**Crystals that contain zirconium, minimum direct gaps**

For 10 crystals that contain zirconium, we calculated the minimum direct gaps with PW91, using VASP. The results are collected in the following table. All calculations start from structures relaxed beforehand with PBE. Keep in mind that the mean atomic mass comes from the chemical formula, not from the calculations.

```
crystal    structure  minimum direct gap (eV)  mean atomic mass (u)
ZrTi3O8         Cmmm                     1.99                  30.2
Zr2Si3C5        P3m1                     0.90                  32.7
Zr3GeO8        I-42m                     4.16                  39.5
Sr2ZrTiO6       I4/m                     2.61                  41.0
ZrO2          Pca2_1                     3.99                  41.1
ZrO2        P4_2/nmc                     4.16                  41.1
ZrHfTi2O8         Pm                     3.36                  41.1
SrZrO3          Amm2                     3.74                  45.4
Zr3HfO8         Pmm2                     4.22                  48.3
ZrHfO4        I4_1/a                     4.37                  55.6
```

The largest minimum direct gap in the table belongs to ZrHfO4, with 4.37 eV, and the smallest to Zr2Si3C5, with 0.90 eV. In most cases, the crystal with the higher mean atomic mass also has the larger minimum direct gap. This does not hold for ZrHfTi2O8 and Zr3GeO8. The mean atomic mass of ZrHfTi2O8 is higher (41.1 u against 39.5 u), but its minimum direct gap of 3.36 eV is smaller than the 4.16 eV of Zr3GeO8.